Formation energy, density and mean nearest-neighbour distance of crystals of space group I4/mcm

We have now calculated the formation energy, density and mean nearest-neighbour distance for 9 crystals of space group I4/mcm, using rev-vdW-DF2 in CP2K, and the results are collected in the table. The mean atomic mass needs no calculation, since the formula fixes it.

| crystal | formation energy (eV/atom) | density (g/cm³) | mean atomic mass (u) | mean nearest-neighbour distance (Å) |
|---|---|---|---|---|
| WAs2 | 0.186 | 10.76 | 111.2 | 2.601 |
| TlSe | -0.275 | 8.01 | 141.7 | 2.932 |
| AlTlSe2 | -0.787 | 6.07 | 97.3 | 2.636 |
| TaV4Si3 | -0.444 | 7.09 | 58.6 | 2.464 |
| WBi2 | 0.762 | 13.31 | 200.6 | 2.998 |
| TiV4Si3 | -0.516 | 5.23 | 42.0 | 2.462 |
| WSb2 | 0.480 | 10.80 | 142.5 | 2.910 |
| TlS | -0.344 | 7.36 | 118.2 | 2.805 |
| InSe | -0.462 | 5.70 | 96.9 | 2.856 |

As a rough rule here, the larger the mean nearest-neighbour distance, the higher the mean atomic mass. Compare InSe with WAs2. The mean nearest-neighbour distance is larger for InSe (2.856 Å against 2.601 Å), but the mean atomic mass of InSe is lower (96.9 u against 111.2 u). Here is the mean nearest-neighbour distance along one group: WAs2 2.601 Å, WSb2 2.910 Å, WBi2 2.998 Å. It increases at every step.